# Crystals of three elements, calculated bulk modulus, formation energy and longitudinal speed of sound

Below are 13 crystals of three elements with their bulk modulus, formation energy and longitudinal speed of sound. Each value was computed in the unnamed plane-wave code at the PBEsol level.

<table>
<tr><th>crystal</th><th>structure</th><th>bulk modulus (GPa)</th><th>formation energy (eV/atom)</th><th>longitudinal speed of sound (km/s)</th></tr>
<tr><td>KAg2I3</td><td>Cmcm</td><td>13.74</td><td>−0.77</td><td>2.109</td></tr>
<tr><td>Ge3SnSe8</td><td>C2</td><td>16.61</td><td>−0.23</td><td>2.484</td></tr>
<tr><td>Al2HgTe4</td><td>P-42m</td><td>33.67</td><td>−0.33</td><td>3.112</td></tr>
<tr><td>CaWS4</td><td>I4_1/a</td><td>42.04</td><td>−0.90</td><td>3.779</td></tr>
<tr><td>BaHfAs2</td><td>R-3m</td><td>70.13</td><td>−1.08</td><td>4.042</td></tr>
<tr><td>CuPdSn2</td><td>P-3m1</td><td>106.23</td><td>−0.31</td><td>4.142</td></tr>
<tr><td>Ba2SrSi6</td><td>C2/m</td><td>57.21</td><td>−0.43</td><td>5.162</td></tr>
<tr><td>Ga2In3N5</td><td>Imm2</td><td>153.25</td><td>−0.19</td><td>6.047</td></tr>
<tr><td>Sr4CaO5</td><td>I4/m</td><td>96.82</td><td>−2.84</td><td>6.096</td></tr>
<tr><td>CaMgO4</td><td>P2_1/c</td><td>112.86</td><td>−1.86</td><td>7.247</td></tr>
<tr><td>CaBeO4</td><td>P2_1/c</td><td>135.25</td><td>−1.60</td><td>7.938</td></tr>
<tr><td>MgVO2</td><td>C2/m</td><td>164.35</td><td>−2.21</td><td>8.046</td></tr>
<tr><td>TiV2Si6</td><td>C222</td><td>175.87</td><td>−0.62</td><td>9.046</td></tr>
</table>

Of all entries, TiV2Si6 shows the highest longitudinal speed of sound, 9.046 km/s. At the other end is KAg2I3, with 2.109 km/s. In most cases, where the bulk modulus is higher, the longitudinal speed of sound is higher.

The trend fails for Ga2In3N5 against CaMgO4. Bulk modulus: 153.25 GPa and 112.86 GPa. Longitudinal speed of sound: 6.047 km/s and 7.247 km/s. The longitudinal speed of sound of Ga2In3N5 is lower despite the higher bulk modulus. Mean longitudinal speed of sound: 7.332 km/s for the 4 crystals that contain oxygen, 4.436 km/s for the others.